For 6 crystals of space group Fdd2 that contain oxygen, the band gaps were calculated with r2SCAN in VASP and are given in the table. The structures were not relaxed with the method used here but with PBEsol. The mean atomic mass is given by the composition and needs no calculation.

| crystal | mean atomic mass (u) | band gap (eV) |
|---|---|---|
| P2O5 | 20.28 | 6.1 |
| V2Te2O9 | 38.54 | 2.3 |
| Nb2Te2O9 | 45.00 | 3.2 |
| Ta2Te2O9 | 58.55 | 3.2 |
| Au2O3 | 88.39 | 1.3 |
| Bi2O3 | 93.19 | 2.0 |

Most crystals with a higher mean atomic mass show a smaller band gap. Ta2Te2O9 and V2Te2O9 are one exception to this tendency: Ta2Te2O9 has the higher mean atomic mass (58.55 u against 38.54 u), yet its band gap is larger (3.2 eV against 2.3 eV). Of all entries, P2O5 has the largest band gap (6.1 eV) and Au2O3 the smallest band gap (1.3 eV).